**Density of states near the Fermi level and Fermi velocity for a set of crystals that contain scandium**

The table covers 11 crystals that contain scandium. Their density of states near the Fermi level and Fermi velocity were not measured but calculated, using WC as implemented in Elk 10.4.9. The structures used here had first been relaxed with PBEsol. The column of mean atomic mass was derived from the chemical formula alone and was not calculated.

| crystal | structure | mean atomic mass (u) | DOS within 0.2 eV of the Fermi level (states/eV per atom) | mean Fermi velocity (×10⁵ m/s) |
|---|---|---|---|---|
| ScAu2 | I4/mmm | 146 | 0.3 | 5.802 |
| ScBi | rock salt | 127 | 0.2 | 6.386 |
| ScAu | CsCl type | 121 | 0.8 | 5.156 |
| ScPt | CsCl type | 120 | 0.6 | 7.650 |
| ScCdAg2 | Heusler | 93 | 0.6 | 5.173 |
| ScSb | rock salt | 83 | 0.2 | 6.858 |
| ScRu | CsCl type | 73 | 0.9 | 5.352 |
| ScCu | CsCl type | 54 | 0.7 | 4.797 |
| Sc2C | CdI2 type | 34 | 0.9 | 2.101 |
| ScC | rock salt | 28 | 0.7 | 5.781 |
| ScH2 | fluorite | 16 | 0.2 | 5.602 |

In most pairs of crystals, the one with the higher density of states near the Fermi level had the lower Fermi velocity. An example that did not follow was ScPt against ScH2. The density of states near the Fermi level was 0.6 states/eV per atom for ScPt and 0.2 states/eV per atom for ScH2, yet the Fermi velocity of ScPt (7.650 ×10⁵ m/s) was higher than that of ScH2 (5.602 ×10⁵ m/s). The Fermi velocity was highest for ScPt and lowest for Sc2C, with values of 7.650 ×10⁵ m/s and 2.101 ×10⁵ m/s.